This brief covers 19 films with (110) faces. Their work function and density of states near the Fermi level were calculated with PBE, run in GPAW 26.7.0. Before the calculations, the structures were relaxed using LDA.

| crystal | crystal structure | film | work function (eV) | DOS within 0.2 eV of the Fermi level (states/eV per atom) |
|---|---|---|---|---|
| HfTiN2(110) | P4/mmm | 8.7 Å | 2.24 | 0.446 |
| TiAu4(110) | I4/m | 13.6 Å | 5.00 | 0.505 |
| HfC(110) | rock salt | 9.7 Å | 3.47 | 0.307 |
| In(110) | fcc | 9.8 Å | 3.82 | 0.587 |
| InIrBi(110) | half-Heusler | 11.4 Å | 4.31 | 0.541 |
| Al2Ru(110) | antifluorite | 12.2 Å | 4.40 | 0.431 |
| Hf2Ta3(110) | C2/m | 8.8 Å | 4.02 | 1.316 |
| AlRu(110) | – | 12 Å, Al at the surface | 4.71 | 0.888 |
| W2Mo(110) | Cmme | 3.8 Å | 4.21 | 1.050 |
| TiAl2Ru3(110) | – | 12 Å, Ti at the surface | 4.69 | 0.622 |
| Si2Sn(110) | I4_1/amd | 8.7 Å | 4.62 | 0.512 |
| SrMgScCd(110) | – | 8 Å, Sr at the surface | 3.12 | 1.207 |
| Ba2SrMg3Sc3Cd3(110) | – | 8 Å, Ba at the surface | 2.83 | 0.997 |
| FeCo(110) | – | 12 Å, Fe at the surface | 4.93 | 0.653 |
| MgAl2Ru3(110) | – | 12 Å, Mg at the surface | 3.89 | 1.044 |
| AlRe2B2(110) | Cmmm | 11.7 Å | 4.83 | 0.487 |
| ZrAl2Ru3(110) | – | 12 Å, Zr at the surface | 4.34 | 0.767 |
| MnGa(110) | P4/mmm | 11.3 Å | 4.45 | 0.597 |
| CoOsSb4(110) | P2/m | 11.3 Å | 4.51 | 0.536 |

TiAu4(110) has the largest work function (5.00 eV), while HfTiN2(110) has the smallest work function (2.24 eV). No clear link between the density of states near the Fermi level and the work function appears in these data. The 3 crystals that contain hafnium have a mean work function of 3.24 eV, against 4.29 eV for the others.